**Computed volume per atom, elastic constant C12, elastic constant C44 and transverse speed of sound of crystals of space group Pa-3**

Below are PET-OMAD-S values of volume per atom, elastic constant C12, elastic constant C44 and transverse speed of sound for 12 crystals of space group Pa-3, obtained with UPET.

```
crystal  volume per atom (Å³)  C12 (GPa)  C44 (GPa)  transverse speed of sound (km/s)
AuSb2                   24.76       62.0         21                              1.57
InAs                    25.64       36.0         26                              2.03
GaAs                    20.89       36.0         39                              2.57
RhSe2                   17.88       86.8         44                              2.47
CoSe2                   15.65       67.1         66                              3.09
NiP2                    13.13       90.1         69                              4.06
SiP2                    15.30       70.3         74                              4.67
PtP2                    15.39       77.0         77                              3.27
OsSe2                   17.42       76.7         84                              2.98
HfO2                    11.25      154.1         94                              3.23
GeO2                     8.71      161.1        153                              4.76
SiO2                     7.37      172.6        212                              7.01
```

Among these crystals, SiO2 shows the highest transverse speed of sound and AuSb2 the lowest, with 7.01 km/s and 1.57 km/s. Where the transverse speed of sound is higher, the volume per atom is usually smaller.

One departure: SiP2 exceeds HfO2 in transverse speed of sound (4.67 km/s against 3.23 km/s), while its volume per atom of 15.30 Å³ is larger than the 11.25 Å³ of HfO2. The mean transverse speed of sound is 5.00 km/s for the 3 crystals that contain oxygen and 2.97 km/s for all others.